## Defect formation energy, outward shift of the neighbours and density of states near the Fermi level of point defects in crystals that contain silicon

The following table gives calculated defect formation energy, outward shift of the neighbours and density of states near the Fermi level for 17 point defects in crystals that contain silicon. The calculations used PBEsol and were carried out in the unnamed code.

```
crystal	crystal structure	defect	defect formation energy (eV)	mean outward shift of neighbours (Å)	DOS within 0.4 eV of the Fermi level (states/eV per atom)
ThTc2Si2	I4/mmm	Tc vacancy, +1.6% biaxial strain in the (001) plane, cell of 24 atoms	1.8	-0.072	0.846
Ti3CoNi4Si4	Pm	Ni vacancy (site 2 of 4), cell of 23 atoms	2.4	-0.027	0.797
Th2SiGe	Pmc2_1	Th vacancy (next to 4 Ge and 3 Si), cell of 31 atoms	3.5	0.005	0.737
Ti3Pd3Pt2Si8	Pm	Pt-on-Pd antisite (6-fold site), cell of 32 atoms	-0.3	-0.004	0.462
Pd6Si2Ge	P3	Si vacancy (site 1 of 2), cell of 26 atoms	3.1	0.051	0.345
Ni2Si3	P6_3/mmc	Si vacancy (6-fold site), cell of 39 atoms	2.7	0.050	0.339
Pt4Si3Ge	Pm	Si-on-Pt antisite (site 4 of 4), cell of 32 atoms	2.8	-0.004	0.295
SiGeSn2	P3m1	Sn vacancy (next to 4 Sn), cell of 31 atoms	0.7	-0.571	0.263
Pt2SiGe	Pm	Si-on-Ge antisite (site 2 of 4), cell of 32 atoms	-0.3	-0.050	0.259
HfSi2	Cmcm	Si vacancy (next to 4 Hf and 4 Si), cell of 29 atoms	0.8	-0.008	0.251
W4Si5Ge3	Amm2	W vacancy (next to 1 Ge and 9 Si), cell of 23 atoms	3.3	-0.043	0.236
Pd2PtIrSi4	Pm	Pd vacancy (next to 2 Pd, 2 Pt and 6 Si), cell of 31 atoms	2.2	-0.072	0.234
Ir4SiGe3	R3	Si-on-Ge antisite, cell of 32 atoms	-0.9	-0.028	0.202
LiAlSi	P4/nmm	Si-on-Al antisite, cell of 24 atoms	0.5	-0.004	0.189
W2MoSi4Ge2	Fmm2	Ge-on-Si antisite (next to 1 Ge, 3 Mo, 4 Si and 2 W), cell of 27 atoms	0.6	0.022	0.173
W2Si3Ge	Cmmm	Ge-on-Si antisite (next to 1 Ge, 4 Si and 5 W), cell of 24 atoms	0.7	0.022	0.169
Si2Ge3Sn	P3m1	Sn-on-Si antisite (site 2 of 2), cell of 24 atoms	0.1	0.152	0.091
```

The density of states near the Fermi level and the outward shift of the neighbours of these crystals do not follow each other in any clear way.

All defects here are neutral. Their energies refer to atoms exchanged with the pure elements.